Table: formation energy and mean nearest-neighbour distance of crystals of space group I4/mmm

Below are 10 crystals of space group I4/mmm. For each one, the table gives formation energy and mean nearest-neighbour distance. The values come from PBEsol calculations in VASP.

| crystal | formation energy (eV/atom) | mean nearest-neighbour distance (Å) |
|---|---|---|
| CaC2 | 0.067 | 1.688 |
| AlTl5Bi6 | 0.050 | 3.383 |
| TiGa5Fe2 | −0.274 | 2.523 |
| BaMn2Sn2 | −0.155 | 2.863 |
| Li2TlSe2 | −0.715 | 2.727 |
| Ge5Te4Se | −0.104 | 2.876 |
| TiTaGe | −0.512 | 2.617 |
| AgMo4 | 0.333 | 2.673 |
| Sc2SeO2 | −2.975 | 2.271 |
| Ba2TiTe4 | −1.224 | 2.908 |

The mean nearest-neighbour distance ranges from 1.688 Å for CaC2 to 3.383 Å for AlTl5Bi6. Is mean nearest-neighbour distance related to formation energy in this table? Not in any clear way.